## Computed density and volume per atom of crystals of three elements

What you see in the table are the density and volume per atom of 11 crystals of three elements, calculated with PBEsol using the unnamed code. We didn't compute the mean atomic mass. It is set by the formula of each crystal.

<table>
<tr><th>crystal</th><th>density (g/cm³)</th><th>volume per atom (Å³)</th><th>mean atomic mass (u)</th></tr>
<tr><td>CdSn4Se5 (I4/m)</td><td>6.365</td><td>25.6</td><td>98</td></tr>
<tr><td>EuGa3Pt (I4mm)</td><td>9.595</td><td>19.3</td><td>111</td></tr>
<tr><td>CeCo2Si2 (I4/mmm)</td><td>7.120</td><td>14.7</td><td>63</td></tr>
<tr><td>Al2PtIr (Heusler)</td><td>13.188</td><td>13.9</td><td>110</td></tr>
<tr><td>NiSnC (half-Heusler)</td><td>7.548</td><td>13.9</td><td>63</td></tr>
<tr><td>LuYO3 (R-3c)</td><td>7.543</td><td>13.7</td><td>62</td></tr>
<tr><td>LaN3O6 (R3m)</td><td>3.498</td><td>13.1</td><td>28</td></tr>
<tr><td>TaCoSi2 (Pmmm)</td><td>9.509</td><td>12.9</td><td>74</td></tr>
<tr><td>Si4GeC3 (P-4m2)</td><td>3.719</td><td>12.3</td><td>28</td></tr>
<tr><td>ZrTi2C3 (I4/mmm)</td><td>5.642</td><td>10.9</td><td>37</td></tr>
<tr><td>B6SbN5 (Cm)</td><td>4.444</td><td>8.0</td><td>21</td></tr>
</table>

If you scan the volume per atom column, the top value belongs to CdSn4Se5 with 25.6 Å³ and the bottom value to B6SbN5 with 8.0 Å³. The mean atomic mass and the volume per atom mostly go up together here. Where the mean atomic mass is higher, the volume per atom is usually larger too. One pair that breaks the pattern is TaCoSi2 and LuYO3. The mean atomic mass of TaCoSi2 is 74 u and that of LuYO3 is 62 u, yet the volume per atom of TaCoSi2, 12.9 Å³, is smaller than the 13.7 Å³ of LuYO3.